Crystals that contain tin: density, formation energy and mean nearest-neighbour distance

The density, formation energy and mean nearest-neighbour distance given here for 14 crystals that contain tin were obtained by calculation, using r2SCAN+D3(BJ) as implemented in VASP. The mean atomic mass needs no calculation. It is given by the formula of each crystal.

| crystal | density (g/cm³) | formation energy (eV/atom) | mean atomic mass (u) | mean nearest-neighbour distance (Å) |
|---|---|---|---|---|
| GeSnBi4Te8 (Cm) | 7.26 | -0.2224 | 146 | 3.02 |
| SnSbBr (P3m1) | 5.49 | -0.2078 | 107 | 2.94 |
| GeSn3Se8 (P2/m) | 5.76 | -0.3619 | 88 | 2.65 |
| SnSeS (P2/m) | 5.16 | -0.5039 | 77 | 2.62 |
| Sn5Se3S7 (P3m1) | 4.89 | -0.5443 | 70 | 2.60 |
| TaPt2SnSe8 (P2/m) | 7.91 | -0.4820 | 110 | 2.56 |
| W3SnSe8 (Imm2) | 8.15 | -0.3527 | 108 | 2.55 |
| WSnS4 (P-3m1) | 5.93 | -0.5091 | 72 | 2.49 |
| W2MoSnS8 (P3m1) | 6.12 | -0.7337 | 70 | 2.45 |
| TaPt2SnS8 (P2/m) | 6.43 | -0.6216 | 79 | 2.43 |
| BaHg2SnO5 (P3m1) | 9.43 | -1.0542 | 82 | 2.35 |
| SrHg2SnO5 (P3m1) | 9.23 | -1.1360 | 76 | 2.35 |
| CaHg2SnO5 (P3m1) | 8.97 | -1.1963 | 71 | 2.30 |
| MgHg2SnO5 (P3m1) | 8.48 | -1.1010 | 69 | 2.17 |

There is a tendency, with some exceptions, for the mean nearest-neighbour distance to be larger in crystals where the formation energy is higher. Not every pair follows the trend. W3SnSe8, whose formation energy is higher than that of SnSeS (-0.3527 eV/atom versus -0.5039 eV/atom), has a mean nearest-neighbour distance of 2.55 Å, which is smaller than the 2.62 Å found for SnSeS. SnSbBr has the highest formation energy in this set, -0.2078 eV/atom, while CaHg2SnO5 has the lowest, -1.1963 eV/atom.